### Computed defect formation energy, maximum shift of a host atom and outward shift of the neighbours for a set of point defects in crystals that contain tantalum

We begin with a table of 8 point defects in crystals that contain tantalum. It shows the defect formation energy, maximum shift of a host atom and outward shift of the neighbours of each crystal, calculated in UPET with PET-OMAD-S.

| crystal | crystal structure | defect | defect formation energy (eV) | max. shift of a host atom (Å) | mean outward shift of neighbours (Å) |
|---|---|---|---|---|---|
| Ta3V3B4 | P2/m | V vacancy (6-fold site), cell of 29 atoms | 4.9 | 0.108 | 0.074 |
| Ta4WMo5 | P4/mmm | Ta vacancy (site 2 of 2), cell of 39 atoms | 4.8 | 0.041 | -0.033 |
| Ta2Nb3P5 | P-6m2 | P vacancy (site 3 of 3), cell of 29 atoms | 4.2 | 0.025 | -0.010 |
| TaNb2WC2 | P3m1 | C vacancy (next to 3 Nb and 3 Ta), cell of 23 atoms | 2.6 | 0.039 | 0.027 |
| Ta2NbAl9 | C2/m | Ta vacancy, cell of 23 atoms | 1.9 | 0.154 | -0.028 |
| HfTa2NbC3 | R3m | Nb-on-Ta antisite (6-fold site), cell of 28 atoms | 0.2 | 0.014 | 0.012 |
| TaMoN2 | P-6m2 | Mo vacancy, cell of 35 atoms | 0.0 | 0.148 | 0.051 |
| ScTaC2 | P6_3/mmc | Ta-on-Sc antisite, cell of 32 atoms | -1.3 | 0.080 | -0.073 |

The maximum shift of a host atom ranges from 0.014 Å for the Nb-on-Ta antisite in HfTa2NbC3 to 0.154 Å for the Ta vacancy in Ta2NbAl9. For the crystals listed, maximum shift of a host atom and defect formation energy appear to be unrelated. It is useful to divide the table into two groups. For the 3 crystals that contain carbon, the mean maximum shift of a host atom is 0.044 Å. For the other crystals it is 0.095 Å.

In what follows, the defects carry no charge. Their energies assume that atoms are exchanged with the pure elements.